For 19 crystals that contain hafnium, mean nearest-neighbour distance, density and effective electron mass were calculated with PBEsol using VASP and are tabulated below. The mean atomic mass is not calculated but follows from the formula.

```json
[
  {"crystal": "HfSi2GeO8", "structure": "Imm2", "mean atomic mass (u)": 36.3, "mean nearest-neighbour distance (Å)": 1.81, "density (g/cm³)": 6.4, "electron mass (mₑ)": 0.38},
  {"crystal": "HfSi2GeO8", "structure": "P222_1", "mean atomic mass (u)": 36.3, "mean nearest-neighbour distance (Å)": 1.81, "density (g/cm³)": 5.8, "electron mass (mₑ)": 0.43},
  {"crystal": "Hf2SiGeO8", "structure": "Immm", "mean atomic mass (u)": 48.8, "mean nearest-neighbour distance (Å)": 1.87, "density (g/cm³)": 7.7, "electron mass (mₑ)": 0.40},
  {"crystal": "Zr2HfSiO8", "structure": "P2/m", "mean atomic mass (u)": 43.1, "mean nearest-neighbour distance (Å)": 1.95, "density (g/cm³)": 6.3, "electron mass (mₑ)": 0.66},
  {"crystal": "SrHfNb2O8", "structure": "Cm", "mean atomic mass (u)": 48.3, "mean nearest-neighbour distance (Å)": 1.96, "density (g/cm³)": 6.0, "electron mass (mₑ)": 1.48},
  {"crystal": "Hf4SiGeN8", "structure": "C2/m", "mean atomic mass (u)": 66.2, "mean nearest-neighbour distance (Å)": 1.99, "density (g/cm³)": 9.3, "electron mass (mₑ)": 0.35},
  {"crystal": "SrHfGa2O6", "structure": "R32", "mean atomic mass (u)": 50.2, "mean nearest-neighbour distance (Å)": 2.00, "density (g/cm³)": 7.6, "electron mass (mₑ)": 0.44},
  {"crystal": "Zr3HfO8", "structure": "P2", "mean atomic mass (u)": 48.3, "mean nearest-neighbour distance (Å)": 2.04, "density (g/cm³)": 6.6, "electron mass (mₑ)": 1.46},
  {"crystal": "HfGeO3", "structure": "P4mm", "mean atomic mass (u)": 59.8, "mean nearest-neighbour distance (Å)": 2.05, "density (g/cm³)": 7.4, "electron mass (mₑ)": 0.54},
  {"crystal": "NaScHf2O6", "structure": "Pmm2", "mean atomic mass (u)": 52.1, "mean nearest-neighbour distance (Å)": 2.07, "density (g/cm³)": 6.5, "electron mass (mₑ)": 0.79},
  {"crystal": "HfTiPb3O7", "structure": "I4mm", "mean atomic mass (u)": 80.0, "mean nearest-neighbour distance (Å)": 2.12, "density (g/cm³)": 9.4, "electron mass (mₑ)": 0.75},
  {"crystal": "Sr2HfSnO6", "structure": "P4/mbm", "mean atomic mass (u)": 56.8, "mean nearest-neighbour distance (Å)": 2.16, "density (g/cm³)": 7.1, "electron mass (mₑ)": 0.37},
  {"crystal": "Ba4HfTi2SnO12", "structure": "I4/mmm", "mean atomic mass (u)": 56.7, "mean nearest-neighbour distance (Å)": 2.17, "density (g/cm³)": 7.1, "electron mass (mₑ)": 1.03},
  {"crystal": "BaSrHfSnO6", "structure": "I-4", "mean atomic mass (u)": 61.8, "mean nearest-neighbour distance (Å)": 2.19, "density (g/cm³)": 7.4, "electron mass (mₑ)": 0.37},
  {"crystal": "HfSnPb2O6", "structure": "Fm-3m", "mean atomic mass (u)": 80.8, "mean nearest-neighbour distance (Å)": 2.21, "density (g/cm³)": 9.8, "electron mass (mₑ)": 0.28},
  {"crystal": "SrHf2PbO6", "structure": "P-6m2", "mean atomic mass (u)": 74.8, "mean nearest-neighbour distance (Å)": 2.22, "density (g/cm³)": 8.2, "electron mass (mₑ)": 0.49},
  {"crystal": "BaSrZrHfO6", "structure": "P4/mmm", "mean atomic mass (u)": 59.1, "mean nearest-neighbour distance (Å)": 2.23, "density (g/cm³)": 6.9, "electron mass (mₑ)": 0.51},
  {"crystal": "ZrHf3Se8", "structure": "I-42m", "mean atomic mass (u)": 104.9, "mean nearest-neighbour distance (Å)": 2.62, "density (g/cm³)": 7.5, "electron mass (mₑ)": 0.16},
  {"crystal": "Cs4HfSnCl12", "structure": "R-3m", "mean atomic mass (u)": 69.7, "mean nearest-neighbour distance (Å)": 2.71, "density (g/cm³)": 3.8, "electron mass (mₑ)": 0.92}
]
```

Where the mean nearest-neighbour distance is larger, the mean atomic mass is mostly higher as well. Compared with HfTiPb3O7, BaSrZrHfO6 has the larger mean nearest-neighbour distance (2.23 Å against 2.12 Å), yet its mean atomic mass of 59.1 u is lower than the 80.0 u of HfTiPb3O7.